For 11 indium-doped crystals, the distance to the site's neighbours, density of states near the Fermi level and change in volume per atom were calculated with PBEsol in the unnamed code, and the results are collected below.

```
crystal    crystal structure                      defect  mean distance to neighbours (Å)  DOS within 0.4 eV of the Fermi level (states/eV per atom)  change in volume (%)
Cu2GeS3                 Imm2  In-doped, cell of 30 atoms                             2.47                                                        0.2                  1.41
ZnSnTeSe                 R3m  In-doped, cell of 28 atoms                             2.94                                                        0.3                 -2.54
Al3Cu2                 P-3m1  In-doped, cell of 30 atoms                             2.60                                                        0.3                  1.85
TaNbWSi6                  P2  In-doped, cell of 36 atoms                             2.87                                                        0.3                  1.81
ZnGaAu                 P-62m  In-doped, cell of 27 atoms                             2.78                                                        0.3                  2.45
TiSi2                   Fddd  In-doped, cell of 36 atoms                             2.74                                                        0.4                  2.14
LaYZn5Pd5               P3m1  In-doped, cell of 36 atoms                             2.75                                                        0.4                  1.32
LaPt2Si2                Cmme  In-doped, cell of 30 atoms                             2.71                                                        0.5                  2.39
Ti2SiGe                 Pmmm  In-doped, cell of 32 atoms                             2.85                                                        0.6                  1.77
CaNiGe                P4/nmm  In-doped, cell of 24 atoms                             2.61                                                        0.7                  2.55
Pt7Ir                   Cmmm  In-doped, cell of 32 atoms                             2.79                                                        1.4                  0.96
```

Knowing the density of states near the Fermi level of one of these crystals tells us little about its distance to the site's neighbours. The density of states near the Fermi level ranges from 0.2 states/eV per atom for In-doped Cu2GeS3 up to 1.4 states/eV per atom for In-doped Pt7Ir.